For 7 crystals that contain tellurium, the table gives the mean nearest-neighbour distance, density and band gap that GPAW 26.7.0 yields at the PBE level. As is usual for PBE, the calculated band gaps tend to fall below measured values. Some of these crystals exist only on paper, and calculations like these do not reveal whether every one of them can be made.

```
crystal	structure	mean nearest-neighbour distance (Å)	density (g/cm³)	band gap (eV)
Rb2MnTe2	Ibam	3.152	3.9	0.948
LiInTe2	P-4m2	2.777	4.6	0.842
ScGeSbTe4	Cccm	2.964	5.8	0.000
BiSbTe2S	C2/m	2.883	6.1	0.417
La2CdTe4	I-42d	3.052	6.6	0.528
SnPb3TeSe3	Cm	2.966	7.3	0.000
MnCoTe	half-Heusler	2.535	8.0	0.000
```

Where the band gap is larger, the density is usually lower. One exception involves La2CdTe4 and ScGeSbTe4. The band gap of La2CdTe4 is larger (0.528 eV against 0.000 eV), but its density is higher (6.6 g/cm³ against 5.8 g/cm³).